# Point defects in crystals that contain carbon: calculated density of states near the Fermi level and defect formation energy

This table holds calculated values, not measured ones: the density of states near the Fermi level and defect formation energy of 7 point defects in crystals that contain carbon, obtained with PBEsol in VASP.

```
crystal,crystal structure,defect,DOS within 0.4 eV of the Fermi level (states/eV per atom),defect formation energy (eV)
Si3Ge2Sn2C3,P3m1,"Si-on-Ge antisite (3-fold site), cell of 30 atoms",0.09,-0.134
MoSi4C5,R3m,"C-on-Si antisite (site 4 of 4), cell of 40 atoms",0.20,3.539
Hf2Ti2C3N,R-3m,"C interstitial, cell of 33 atoms",0.22,3.625
Hf2CN,R-3m,"N-on-C antisite, cell of 52 atoms",0.22,-1.812
Ta3CN2,Pmm2,"Ta vacancy (site 1 of 4), cell of 23 atoms",0.33,5.672
Ti5C2N3,C2/m,"C vacancy, cell of 29 atoms",0.34,0.836
Ti4CN3,Cmmm,"C-on-N antisite (site 1 of 2), cell of 32 atoms",0.34,2.007
```

The defect formation energy ranges from -1.812 eV for the N-on-C antisite in Hf2CN to 5.672 eV for the Ta vacancy in Ta3CN2. As far as this table goes, the defect formation energy does not follow the density of states near the Fermi level in any recognisable way.